This section looks at 10 crystals that contain scandium. For each of them, the minimum direct gap and formation energy were calculated with HSE06, using VASP 6.6.1.

| crystal | structure | minimum direct gap (eV) | formation energy (eV/atom) |
|---|---|---|---|
| ScAg2SbS4 | P2/m | 1.6 | -0.759 |
| Sc2GaInN4 | P2/m | 3.1 | -0.970 |
| ScInS2 | R-3m | 2.2 | -1.441 |
| ScTaPb2O6 | Fm-3m | 3.7 | -2.435 |
| SrSc2TiO6 | P4/mmm | 1.2 | -2.601 |
| SrSc2HfO6 | P4/mmm | 3.1 | -2.979 |
| SrSc2ZrO6 | P4/mmm | 2.7 | -3.013 |
| Ba2ScTaO6 | Fm-3m | 4.7 | -3.364 |
| Y2ScAlO6 | C2/m | 5.9 | -3.583 |
| La2ScAlO6 | C2/m | 5.6 | -3.596 |

When the crystals are compared, those with a larger minimum direct gap usually show a lower formation energy, though there may be exceptions. Sc2GaInN4 and SrSc2TiO6 go against this tendency. Sc2GaInN4 has the larger minimum direct gap of the two (3.1 eV against 1.2 eV), but its formation energy (-0.970 eV/atom) is higher than that of SrSc2TiO6 (-2.601 eV/atom). For the crystals that contain oxygen, 7 in total, the mean formation energy is -3.082 eV/atom. For the rest it is -1.057 eV/atom.